# Results for crystals that contain silicon: formation energy, volume per atom and density

We calculated formation energy, volume per atom and density for 10 crystals that contain silicon with r2SCAN in GPAW, and the results are collected in the table below.

```
crystal,structure,formation energy (eV/atom),volume per atom (Å³),density (g/cm³)
Cu2HgSiO4,Pmn2_1,-1.29,12.065,7.22
Co2NiPtSi4,Pm,-0.51,12.583,7.98
HfSiGe,Fdd2,-0.44,16.839,9.18
HfMo2Si6,C222,-0.41,14.244,6.98
TiCrSiC,R3m,-0.33,11.838,4.91
TaSiGe,P3_212,-0.31,15.255,10.22
NbWSiC,R3m,-0.16,13.617,9.66
V10Si3Pb3,P-62m,0.03,15.604,8.08
NbSi3Ge3C,R3m,0.33,18.438,4.58
Si2Ge3Pb2C,Pm,0.39,22.743,6.39
```

Of all the crystals listed, Si2Ge3Pb2C has the largest volume per atom (22.743 Å³) and TiCrSiC the smallest (11.838 Å³). Sorting by volume per atom mostly sorts by formation energy as well: crystals with a larger volume per atom generally show a higher formation energy. HfSiGe goes against this: its volume per atom is larger than that of NbWSiC (16.839 Å³ against 13.617 Å³), yet its formation energy is lower (-0.44 eV/atom against -0.16 eV/atom). Averaged over the 4 crystals that contain germanium, the volume per atom is 18.319 Å³. The others average 13.325 Å³. Although Cu2HgSiO4 and TiCrSiC nearly match in volume per atom, at 12.065 Å³ and 11.838 Å³, they are well apart in formation energy, at -1.29 eV/atom and -0.33 eV/atom.